Below are calculated band gap and bulk modulus for 13 crystals of space group Fm-3m. The values come from LDA calculations run in VASP.

| crystal | band gap (eV) | bulk modulus (GPa) |
|---|---|---|
| Li3Mg | 0.00 | 21 |
| AuPt7 | 0.00 | 292 |
| Li3Au | 0.00 | 43 |
| Li3Ag | 0.00 | 33 |
| Na3Sb | 0.59 | 26 |
| LiHf2BiO6 | 1.01 | 191 |
| SrCaTi2O6 | 1.82 | 203 |
| SrTi2PbO6 | 1.86 | 203 |
| Tl2TeCl6 | 2.14 | 28 |
| SrZr2PbO6 | 2.98 | 180 |
| Ba2ZrSnO6 | 4.29 | 172 |
| Cs2NaScF6 | 7.06 | 52 |
| Cs2NaAlF6 | 7.27 | 55 |

No systematic dependence of the bulk modulus on the band gap is apparent. AuPt7 has the highest bulk modulus in the table (292 GPa), and Li3Mg has the lowest bulk modulus (21 GPa).